Here are 6 crystals of space group Cm together with their maximum atomic spin moment, mean nearest-neighbour distance and density. These values are calculated, not measured: the method is PBE, and the program is VASP.

```
crystal     max. spin moment of an atom (μB)  mean nearest-neighbour distance (Å)  density (g/cm³)
MnZn2Cd3O6                             4.216                               2.0613            5.812
FeNiB                                  2.103                               2.1166            7.744
FeCo2NiB2                              2.070                               2.1187            7.979
MnHgS2                                 4.163                               2.4359            5.556
Co3NiCu2                               1.675                               2.4484            8.916
Co2RhRu                                1.434                               2.5453           10.753
```

- The largest mean nearest-neighbour distance in the table belongs to Co2RhRu (2.5453 Å). The smallest belongs to MnZn2Cd3O6 (2.0613 Å).
- Here the two properties run against each other: where the mean nearest-neighbour distance is larger, the maximum atomic spin moment is usually smaller.
- A departure from this is found for MnHgS2 and FeNiB. Although the mean nearest-neighbour distance of MnHgS2 is larger (2.4359 Å versus 2.1166 Å), its maximum atomic spin moment is larger (4.163 μB versus 2.103 μB).